The maximum gap near the Fermi level and maximum atomic spin moment of point defects in crystals that contain fluorine

Below are 8 point defects in crystals that contain fluorine with their maximum gap near the Fermi level and maximum atomic spin moment, each calculated with HSE06 using VASP 6.6.1. The crystal structures were relaxed beforehand with r2SCAN.

| crystal | crystal structure | defect | max. gap near the Fermi level (eV) | max. spin moment of an atom (μB) |
|---|---|---|---|---|
| MgRhF6 | R-3 | Bi-doped, cell of 32 atoms | 1.851 | 0.79 |
| Mg3CdF8 | P2/m | Mg vacancy (site 2 of 2), cell of 23 atoms | 5.313 | 0.54 |
| SrCuSeF | P4/nmm | Sb-doped, cell of 32 atoms | 1.658 | 0.28 |
| Cs2SiF6 | Fm-3m | Ga-doped, cell of 36 atoms | 8.405 | 0.16 |
| SrF2 | fluorite | Na-doped, cell of 24 atoms | 8.285 | 0.11 |
| K2PO3F | Pnma | K vacancy (7-fold site), cell of 27 atoms | 6.020 | 0.11 |
| NaBiF6 | Fm-3m | Bi interstitial, cell of 33 atoms | 3.355 | 0.05 |
| Ba2CuO2F | R-3m | Mg-doped, cell of 42 atoms | 2.489 | 0.05 |

Of all the crystals listed, Ga-doped Cs2SiF6 has the largest maximum gap near the Fermi level (8.405 eV) and Sb-doped SrCuSeF the smallest (1.658 eV). Knowing the maximum gap near the Fermi level of a crystal here tells you little about its maximum atomic spin moment.